**Poisson's ratio, shear modulus, transverse speed of sound and longitudinal speed of sound in a set of crystals that contain selenium**

The Poisson's ratio, shear modulus, transverse speed of sound and longitudinal speed of sound tabulated here were calculated for 12 crystals that contain selenium. The calculations used PET-OMat-S and were run in UPET.

\begin{tabular}{lrrrrr}
\hline
crystal & structure & Poisson's ratio & shear modulus (GPa) & transverse speed of sound (km/s) & longitudinal speed of sound (km/s) \\
\hline
NaBiP2Se6 & P2\_1 & 0.2761 & 9 & 1.360 & 2.45 \\
Hg3TeSeS & Imm2 & 0.3426 & 14 & 1.385 & 2.83 \\
Pb4Se3S5 & Cm & 0.2842 & 13 & 1.494 & 2.72 \\
Cd3Te2Se & Imm2 & 0.3324 & 14 & 1.603 & 3.20 \\
ZnCdW2Se8 & P2 & 0.3182 & 19 & 1.646 & 3.19 \\
Mg3Hg2Se3S2 & R3m & 0.3457 & 16 & 1.827 & 3.76 \\
CaY2Te2Se2 & P2/m & 0.2357 & 23 & 2.226 & 3.79 \\
Ge4Te2SeS & P2/m & 0.2425 & 31 & 2.333 & 4.00 \\
Zn2BeSe2S & P3m1 & 0.2875 & 32 & 2.668 & 4.89 \\
Ta2SeSN2 & P4mm & 0.3215 & 75 & 2.704 & 5.27 \\
Ga2SiSe & I-42d & 0.2407 & 35 & 2.848 & 4.87 \\
Mg6TeSe5 & C2/m & 0.2212 & 38 & 2.994 & 5.00 \\
\hline
\end{tabular}

- There is a general tendency for the shear modulus to be higher where the longitudinal speed of sound is higher, although the pattern is not strict.
- One departure from the trend involves Cd3Te2Se and ZnCdW2Se8. The longitudinal speed of sound is 3.20 km/s for Cd3Te2Se and 3.19 km/s for ZnCdW2Se8, whereas the shear modulus is 14 GPa and 19 GPa respectively, so the shear modulus of Cd3Te2Se is lower despite its higher longitudinal speed of sound.
- The shear modulus ranges from 9 GPa for NaBiP2Se6 up to 75 GPa for Ta2SeSN2.